**Computed values of ionisation energy, mean nearest-neighbour distance, surface energy and band gap for films with (110) faces that contain selenium**

Calculations with LDA in CP2K 2026.2 were carried out for 7 films with (110) faces that contain selenium. The table gives the resulting ionisation energy, mean nearest-neighbour distance, surface energy and band gap.

| crystal | crystal structure | film | ionisation energy (eV) | mean nearest-neighbour distance (Å) | surface energy (J/m²) | band gap (eV) |
|---|---|---|---|---|---|---|
| AlAgSe2(110) | I-42d | 4.2 Å | 6.2 | 2.38 | 0.44 | 2.6 |
| GaAgSe2(110) | I-42d | 6.3 Å | 5.8 | 2.40 | 0.44 | 1.3 |
| InAgSe2(110) | I-42d | 6.4 Å | 5.7 | 2.54 | 0.42 | 1.1 |
| CdSe(110) | zinc blende | 10.8 Å | 5.7 | 2.58 | 0.43 | 1.2 |
| Cd2SeS(110) | P4/mmm | 5.5 Å | 5.4 | 2.64 | 0.38 | 0.5 |
| SnSe(110) | rock salt | 12.6 Å | 4.6 | 2.76 | 0.42 | 0.3 |
| Na2Se(110) | antifluorite | 4.8 Å | 4.6 | 2.79 | 0.42 | 2.0 |

Crystals with a higher surface energy tend to have a larger band gap as well. CdSe(110) and Na2Se(110) run against this tendency. CdSe(110) has the higher surface energy of the two (0.43 J/m² against 0.42 J/m²), yet its band gap is smaller (1.2 eV against 2.0 eV). The largest band gap in the table belongs to AlAgSe2(110), at 2.6 eV. The smallest belongs to SnSe(110), at 0.3 eV.